# Crystals that contain copper: density, band gap, net spin moment per atom and volume per atom

The density, band gap, net spin moment per atom and volume per atom shown for these 7 crystals that contain copper come from r2SCAN+D3(BJ)-ATM calculations run in the unnamed code.

\begin{tabular}{lrrrrr}
\hline
crystal & structure & density (g/cm³) & band gap (eV) & net moment per atom (μB) & volume per atom (Å³) \\
\hline
In2CuSnO6 & P-6m2 & 6.80 & 0.00 & 0.1 & 12.41 \\
CuH12C4I2N20 & P4nc & 2.28 & 1.11 & 0.0 & 12.30 \\
GaCuO2 & P3m1 & 5.81 & 0.00 & 0.0 & 11.81 \\
CdCu3SiSnO8 & R3m & 6.16 & 0.96 & 0.2 & 11.13 \\
CuH12C4Br2N20 & P4nc & 2.24 & 1.25 & 0.0 & 10.72 \\
CuH12C4N20Cl2 & P4nc & 2.02 & 1.44 & 0.0 & 10.01 \\
CuH12C4N20F2 & P4nc & 2.09 & 1.65 & 0.0 & 9.00 \\
\hline
\end{tabular}

Crystals with a larger band gap tend to have a lower density, though not in every case. CdCu3SiSnO8 has a larger band gap than GaCuO2 (0.96 eV against 0.00 eV). Its density, at 6.16 g/cm³, is nevertheless higher than the 5.81 g/cm³ of GaCuO2.